SevenNet was used to calculate volume per atom and density at the SevenNet-0+D3(BJ) level for 14 crystals that contain boron, and the table reports the values obtained. Mean atomic masses are obtained from the formulas, not from the calculations.

| crystal | structure | volume per atom (Å³) | mean atomic mass (u) | density (g/cm³) |
|---|---|---|---|---|
| In6BSb7 | R3 | 31.7 | 111 | 5.8 |
| AlBAs2 | R3m | 17.8 | 47 | 4.4 |
| AlB7P8 | Pmm2 | 16.4 | 22 | 2.2 |
| B2SbAs | P3m1 | 15.8 | 55 | 5.7 |
| GaBP2 | P-4m2 | 15.1 | 36 | 3.9 |
| GaB5AsN5 | P1 | 12.4 | 22 | 3.0 |
| AlB5AsN5 | Cm | 12.0 | 19 | 2.6 |
| NaBF4 | Cmcm | 12.0 | 18 | 2.5 |
| BP | wurtzite | 11.4 | 21 | 3.0 |
| AlB3N4 | Pmm2 | 10.3 | 14 | 2.3 |
| AlB2N3 | P-6m2 | 10.0 | 15 | 2.5 |
| AlB3N4 | Imm2 | 9.8 | 14 | 2.4 |
| AlB5N6 | Amm2 | 9.5 | 14 | 2.4 |
| ScB5N6 | Amm2 | 9.4 | 15 | 2.7 |

Crystals with a larger volume per atom mostly have a higher mean atomic mass as well. The tendency does not hold for AlB3N4 (Pmm2) compared with ScB5N6. Although the volume per atom of AlB3N4 (Pmm2) is larger (10.3 Å³ against 9.4 Å³), its mean atomic mass, 14 u, is lower than the 15 u of ScB5N6.